We tabulate the surface energy and density of states near the Fermi level for 7 films with (100) faces. Every entry was calculated. The method is PBE, and the program is GPAW 26.7.0.

\begin{tabular}{lrrrr}
\hline
crystal & crystal structure & film & surface energy (J/m²) & DOS within 0.2 eV of the Fermi level (states/eV per atom) \\
\hline
Y3Al2(100) & P4\_2/mnm & 8.2 Å & 1.2 & 1.23 \\
TiCu2Mo(100) & Pmn2\_1 & 8.8 Å & 1.6 & 0.91 \\
FeCoPd(100) & I4mm & 5.6 Å & 1.6 & 0.82 \\
Mo2AsP(100) & Pmn2\_1 & 6.6 Å & 1.7 & 0.81 \\
PdGe(100) & Pnma & 5.9 Å & 1.3 & 0.63 \\
WO2(100) & rutile & 5.0 Å & 1.7 & 0.55 \\
TaAl3(100) & I4/mmm & 9.7 Å & 2.0 & 0.45 \\
\hline
\end{tabular}

Crystals with a higher surface energy mostly have a lower density of states near the Fermi level. This is a tendency, not a strict rule. An exception: TiCu2Mo(100) has a surface energy of 1.6 J/m², above the 1.3 J/m² of PdGe(100). Its density of states near the Fermi level, 0.91 states/eV per atom, is higher than the 0.63 states/eV per atom of PdGe(100). Of all crystals here, TaAl3(100) has the highest surface energy. Its value is 2.0 J/m². The lowest surface energy is that of Y3Al2(100), at 1.2 J/m².